Maximum gap near the Fermi level, substitution energy and change in volume per atom of point defects in crystals that contain strontium

For this exercise we computed the maximum gap near the Fermi level, substitution energy and change in volume per atom of 8 point defects in crystals that contain strontium with r2SCAN+rVV10, using the unnamed plane-wave code, and collected the results in the following table.

| crystal | crystal structure | defect | max. gap near the Fermi level (eV) | substitution energy (eV) | change in volume (%) |
|---|---|---|---|---|---|
| SrHfO3 | I4/mcm | Zr-doped, cell of 40 atoms | 4.634 | 0.31 | 0.22 |
| SrHBr | P4/nmm | Cl-doped, cell of 48 atoms | 4.172 | −0.36 | −0.57 |
| Sr4SnO6 | R-3c | Ge-doped, cell of 44 atoms | 3.617 | 0.02 | −1.48 |
| Sr2NbAlO6 | Fm-3m | Ga-doped, cell of 40 atoms | 3.567 | 3.28 | 0.99 |
| SrAlGaS4 | P4/nbm | Hg-doped, cell of 28 atoms | 2.609 | 4.70 | 0.51 |
| SrTiO3 | I4/mcm | W-doped, cell of 40 atoms | 1.965 | 9.17 | −1.14 |
| SrC2 | I4/mmm | Ba-doped, cell of 24 atoms | 1.902 | 0.37 | 2.70 |
| BaSrTi2O6 | R3m | As-doped, cell of 30 atoms | 0.258 | 8.19 | 6.41 |

If you plot the maximum gap near the Fermi level against the substitution energy, most points follow a falling trend, so a higher substitution energy usually means a smaller maximum gap near the Fermi level. Not every pair follows the trend. Compare Hg-doped SrAlGaS4 and Ba-doped SrC2: the substitution energy is 4.70 eV for Hg-doped SrAlGaS4 and 0.37 eV for Ba-doped SrC2, while the maximum gap near the Fermi level is 2.609 eV and 1.902 eV, so here the maximum gap near the Fermi level is larger for the crystal whose substitution energy is higher. The maximum gap near the Fermi level is largest for Zr-doped SrHfO3, at 4.634 eV, and smallest for As-doped BaSrTi2O6, at 0.258 eV.